We report the work function and density of states near the Fermi level of 15 films that contain copper, calculated at the PBEsol level with VASP. All structures had previously been relaxed at the PBE level.

\begin{tabular}{lrrrr}
\hline
crystal & crystal structure & film & work function (eV) & DOS within 0.2 eV of the Fermi level (states/eV per atom) \\
\hline
CuO(101) & P4\_2/mmc & 5.1 Å & 5.7 & 0.7 \\
ZnCu(110) & – & 8 Å, Cu at the surface & 4.7 & 0.4 \\
Ti2AlCu(110) & Pmmm & 9.3 Å & 4.4 & 1.2 \\
MgCu2SnSe4(100) & C2/m & 6.3 Å & 5.5 & 0.5 \\
TiCu(100) & P4/nmm & 9.4 Å & 3.7 & 0.9 \\
Cu3Se2(100) & P-42\_1m & 12.8 Å & 5.5 & 0.7 \\
Cu2GeSe3(010) & Imm2 & 5.9 Å & 5.0 & 0.3 \\
CuAuSn2(11-20) & P-3m1 & 6.5 Å & 4.4 & 0.6 \\
FeCuSe2(11-20) & P3m1 & 5.9 Å & 5.4 & 0.5 \\
GaCoCuAs(010) & Pmn2\_1 & 17.3 Å & 4.5 & 0.5 \\
CoNiCu(010) & Imm2 & 9.0 Å & 4.9 & 1.3 \\
CuSe2(010) & Pnnm & 12.5 Å & 5.2 & 0.5 \\
TiZn2Cu(110) & – & 8 Å, Ti at the surface & 4.6 & 1.1 \\
CuPd3Sn4(10-10) & P-3m1 & 10.7 Å & 4.3 & 0.4 \\
Al2CuIr(110) & Cmme & 10.8 Å & 4.8 & 0.3 \\
\hline
\end{tabular}

With 5.7 eV, the work function of CuO(101) is the largest in the set. At the other end, TiCu(100) has 3.7 eV. We see no systematic dependence of work function on density of states near the Fermi level here. On average, work function is 4.2 eV for the 3 crystals that contain titanium and 5.0 eV for the rest.